Using CP2K 2026.2 at the LDA level, the formation energy and density were worked out for 9 crystals that contain tellurium, as the table shows. Unlike the other columns, the mean atomic mass required no calculation beyond the formula.

```
crystal         structure  formation energy (eV/atom)  mean atomic mass (u)  density (g/cm³)
VTeSe               P-6m2                     −0.4944                    86             6.69
ZrTe2                Cmce                     −0.9248                   115             6.47
MnZnTe2                Cm                     −0.1709                    94             5.56
BiSbTeS2             P2/m                     −0.2182                   104             6.61
Ca4Te3Se            Pm-3m                     −1.8136                    78             4.47
Cd4TeSeS2            Pmm2                     −0.5365                    90             5.49
InTe                P-6m2                     −0.3177                   121             5.88
Bi2Te2Se             C2/m                     −0.1534                   150             8.21
GaInBi4Sb2Te12         Pm                     −0.1789                   140             7.35
```

Crystals with a higher mean atomic mass mostly had a higher formation energy as well. Not every pair followed this tendency. InTe had the higher mean atomic mass (121 u against 94 u for MnZnTe2), yet its formation energy was lower: −0.3177 eV/atom against −0.1709 eV/atom. Among these crystals, Bi2Te2Se had the highest formation energy, at −0.1534 eV/atom, and Ca4Te3Se the lowest, at −1.8136 eV/atom.